Calculated elastic constant C12, elastic constant C11 and density of crystals that contain nitrogen

For 17 crystals that contain nitrogen, the elastic constant C12, elastic constant C11 and density were computed with LDA using VASP, and the results are given in the table.

```
crystal      structure  C12 (GPa)  C11 (GPa)  density (g/cm³)
HfTi2CN2         P-3m1      131.2        527            8.643
ScGaN2          P4/mmm       82.5        457            5.804
Sn3N4           P6_3/m      114.2        148            6.027
HfCrW2N2          P4mm      291.1        558           15.130
Sc3TiN4          Pm-3m      111.4        527            4.776
ScGa2N3           P3m1      122.1        308            5.223
GaAlN2           P-4m2       56.5        403            4.845
LiMgN     half-Heusler       26.0        288            2.540
TaN              P-62m      238.6        578           14.605
AgNO3             R-3c       70.5        100            4.792
Sc3InN4          Pm-3m      125.8        403            5.620
Fe4N             Pm-3m      184.8        457            8.138
MgSnN2             R3m       95.1        240            5.176
AlBSbN             R3m       66.8        226            5.081
WMo3N4           P-6m2      248.8        678           11.246
Sc3AuN           Pm-3m       99.8        220            7.170
Ga3InN4          Pm-3m      166.1        339            7.806
```

Across the table, the density is usually higher where the elastic constant C12 is higher. Against this tendency, the density of Sc3TiN4 is lower than that of ScGaN2, 4.776 g/cm³ as opposed to 5.804 g/cm³, even though Sc3TiN4 has the higher elastic constant C12 of the two (111.4 GPa as opposed to 82.5 GPa). ScGa2N3 likewise departs from the trend. Its elastic constant C12 (122.1 GPa) is higher than that of Sc3AuN (99.8 GPa), while its density, at 5.223 g/cm³, is lower than the 7.170 g/cm³ of Sc3AuN. Among these crystals, HfCrW2N2 shows the highest elastic constant C12 (291.1 GPa), while LiMgN shows the lowest (26.0 GPa). As is usual for LDA, volumes come out a little below measured values and densities a little above.